This exercise uses calculated data for 8 crystals of space group P2_1. The table gives band gap and volume per atom, obtained with PBE in the unnamed plane-wave code. The mean atomic mass is not a calculated result. It follows directly from the chemical formula.

```
crystal  mean atomic mass (u)  band gap (eV)  volume per atom (Å³)
BeH2                     3.68            5.8                   8.7
C                       12.01            4.5                   5.7
MgO                     20.15            3.4                  12.2
Sc2NF3                  26.82            3.0                  13.8
BeCdS4                  41.61            1.7                  19.0
HfO2                    70.16            3.9                  12.1
Hf2O3                   81.00            0.0                  13.4
Bi2Te2O                137.83            0.9                  29.6
```

The band gap ranges from 0.0 eV for Hf2O3 to 5.8 eV for BeH2. So BeH2 has the largest value, and Hf2O3 has the smallest. A tendency appears when we sort by the volume per atom. As the volume per atom becomes larger, the band gap mostly becomes smaller. An exception to the trend: BeCdS4 has a larger volume per atom than Hf2O3 (19.0 Å³ against 13.4 Å³), but a larger band gap (1.7 eV against 0.0 eV).